## Distance to the site's neighbours and change in volume per atom for a set of point defects in crystals that contain tin

The table lists the distance to the site's neighbours and change in volume per atom of 11 point defects in crystals that contain tin, calculated with PET-OMAD-S in UPET 0.3.1.

| crystal | crystal structure | defect | mean distance to neighbours (Å) | change in volume (%) |
|---|---|---|---|---|
| ZnSnSb2 | I-42d | 12.5% Al | 2.67 | -1.32 |
| V3Sn | Pm-3n | 16.7% Mo | 2.86 | 1.74 |
| Rb2SnF6 | P-3m1 | K-doped, cell of 27 atoms | 3.01 | -1.27 |
| Si2GeSnC2 | Cm | 25% B | 2.05 | 2.62 |
| LiSnTeSe | R3m | 14.3% Br | 2.93 | 1.78 |
| Si11Sn | Cm | 4.55% Ga | 2.39 | 0.52 |
| Ge7Sn | P3m1 | As-doped, cell of 32 atoms | 2.52 | -0.92 |
| MgSnAs2 | R3m | Cu-doped, cell of 28 atoms | 2.36 | -2.31 |
| Si4Ge3Sn | P3m1 | 25% Al | 2.47 | 3.46 |
| SnPb4Te5 | R-3m | 8.33% In | 3.12 | -0.85 |
| Si3Sn | P-6m2 | Sb-doped, cell of 32 atoms | 2.62 | 1.92 |

- In this table, change in volume per atom and distance to the site's neighbours show no clear relation.
- The largest change in volume per atom in the table belongs to Si4Ge3Sn with 25% Al, 3.46 %, the smallest to Cu-doped MgSnAs2, -2.31 %.
- The mean change in volume per atom is 2.13 % among the 4 crystals that contain silicon and -0.45 % among the rest.